Computed values of band gap and density for crystals that contain sodium

The table below lists the band gap and density of 7 crystals that contain sodium. All values were calculated with PBE using VASP.

| crystal | structure | band gap (eV) | density (g/cm³) |
|---|---|---|---|
| NaI | zinc blende | 3.77 | 2.7 |
| NaLiH2 | P4/mmm | 3.71 | 1.2 |
| NaLiC2 | C2/c | 3.48 | 1.5 |
| K2NaMoF6 | Fm-3m | 2.11 | 3.2 |
| NaFeN | P6_3mc | 0.30 | 4.0 |
| CsKNa2Au4 | Pmmm | 0.00 | 7.2 |
| NaMo3Se3 | P6_3/m | 0.00 | 6.0 |

At one end of the range lies CsKNa2Au4, with a density of 7.2 g/cm³, and at the other end lies NaLiH2, with a density of 1.2 g/cm³. In general, a higher density is accompanied by a smaller band gap, although the relation is not strict. The tendency does not hold for NaI and NaLiH2. Here NaI has the higher density (2.7 g/cm³, against 1.2 g/cm³ for NaLiH2), but its band gap, 3.77 eV, is larger than the 3.71 eV found for NaLiH2. A band gap calculated with PBE is usually smaller than the measured one.